Density of states near the Fermi level, mean nearest-neighbour distance and net spin moment per atom for a set of films with (11-20) faces that contain cobalt

This table holds calculated density of states near the Fermi level, mean nearest-neighbour distance and net spin moment per atom for 8 films with (11-20) faces that contain cobalt. The method is PBEsol, the program GPAW.

```
crystal        crystal structure   film  DOS within 0.2 eV of the Fermi level (states/eV per atom)  mean nearest-neighbour distance (Å)  net moment per atom (μB)
AlCo(11-20)                 R-3m  8.0 Å                                                      0.936                               2.4178                     0.343
CoAg(11-20)                 R-3m  5.3 Å                                                      1.169                               2.4371                     0.899
CoPd(11-20)              WC type  5.3 Å                                                      1.363                               2.4057                     1.127
CoRh(11-20)                 R-3m  7.8 Å                                                      1.511                               2.4579                     1.129
MnCoGe(11-20)           P6_3/mmc  8.0 Å                                                      0.883                               2.3904                     1.103
AlCoRh(11-20)               P3m1  6.7 Å                                                      1.088                               2.4303                     0.496
CoNi(11-20)                 R-3m  6.1 Å                                                      1.310                               2.3584                     1.223
Al2Co(11-20)               P-3m1  6.9 Å                                                      0.814                               2.3841                     0.267
```

The highest density of states near the Fermi level in the table belongs to CoRh(11-20), 1.511 states/eV per atom, the lowest to Al2Co(11-20), 0.814 states/eV per atom. Density of states near the Fermi level and net spin moment per atom tend to rise together, with a higher density of states near the Fermi level mostly paired with a larger net spin moment per atom. AlCoRh(11-20) and MnCoGe(11-20) run against this: AlCoRh(11-20) has the higher density of states near the Fermi level (1.088 states/eV per atom against 0.883 states/eV per atom), yet its net spin moment per atom is smaller (0.496 μB against 1.103 μB). Averaged over the 3 crystals that contain aluminium, the density of states near the Fermi level is 0.946 states/eV per atom, against 1.247 states/eV per atom for the others.